Each of the 16 crystals that contain sulfur below was calculated with LDA in VASP, and the table gives the resulting effective electron mass, formation energy and density.

\begin{tabular}{lrrr}
\hline
crystal & electron mass (mₑ) & formation energy (eV/atom) & density (g/cm³) \\
\hline
BeSO4 (I-4) & 0.611 & -2.23 & 2.589 \\
Li2MgSiSe3S (Cm) & 0.251 & -1.04 & 3.248 \\
Sc2CS (R3m) & 1.640 & -0.89 & 2.946 \\
MgHgS2 (R3m) & 0.098 & -0.87 & 5.146 \\
ZnAlBS4 (I-4) & 0.714 & -0.86 & 3.070 \\
Zn2AlAgS4 (I-42m) & 0.186 & -0.86 & 4.212 \\
CaMgCo4S8 (F-43m) & 0.389 & -0.85 & 3.991 \\
Zn4CdS5 (I-4m2) & 0.160 & -0.84 & 4.515 \\
Zn5CdSe3S3 (Cm) & 0.121 & -0.72 & 5.094 \\
AlInCu2SeS3 (P1) & 0.123 & -0.69 & 4.696 \\
GaInS3 (Cm) & 0.165 & -0.65 & 4.571 \\
In4SeS3 (Pm) & 0.197 & -0.58 & 5.760 \\
GaIn3Se3S (P3m1) & 0.079 & -0.51 & 5.420 \\
CdPbS2 (P3m1) & 0.370 & -0.48 & 5.650 \\
PbSnS2 (R3m) & 0.385 & -0.35 & 5.350 \\
Bi2TeSeS (R3m) & 0.132 & -0.30 & 7.775 \\
\hline
\end{tabular}

No crystal here has a density above that of Bi2TeSeS, which is 7.775 g/cm³, and none has one below that of BeSO4, which is 2.589 g/cm³. In most cases a crystal whose formation energy is higher than another's also has a density that is higher.

Zn4CdS5 and MgHgS2 go the other way. Although the formation energy of Zn4CdS5 is higher (-0.84 eV/atom versus -0.87 eV/atom), its density of 4.515 g/cm³ is lower than the 5.146 g/cm³ found for MgHgS2. With a formation energy of -0.87 eV/atom for MgHgS2 and -0.86 eV/atom for ZnAlBS4, the two are close in formation energy. Their densities, 5.146 g/cm³ and 3.070 g/cm³, are not.